Calculated Young's modulus and volume per atom of crystals of space group P-4m2 that contain germanium

Listed here are the Young's modulus and volume per atom of 10 crystals of space group P-4m2 that contain germanium, each value calculated with r2SCAN in the unnamed plane-wave code.

```
crystal     Young's modulus (GPa)  volume per atom (Å³)
GePb2C                         54                 25.00
SiGe2Sn                       114                 24.77
SiGe3                         143                 22.04
Sc2Au2GeSn                    126                 21.37
Si3Ge                         160                 20.72
ZnGeP2                        136                 19.86
Ti2Pt2SiGe                    191                 17.18
Ge3C                          187                 16.92
Ti2NiPtGe2                    203                 16.19
ZrTiNi2Ge2                    226                 15.80
```

The volume per atom of GePb2C, 25.00 Å³, is the largest in the table, and that of ZrTiNi2Ge2, 15.80 Å³, is the smallest. In most pairs of crystals, the one with the higher Young's modulus has the smaller volume per atom. I note SiGe3 and Sc2Au2GeSn as one departure from the rule. The Young's modulus of SiGe3 (143 GPa) is higher than that of Sc2Au2GeSn (126 GPa), and still its volume per atom, 22.04 Å³, is larger than 21.37 Å³. Averaged over the 3 crystals that contain titanium, the volume per atom is 16.39 Å³. For the rest it is 21.53 Å³.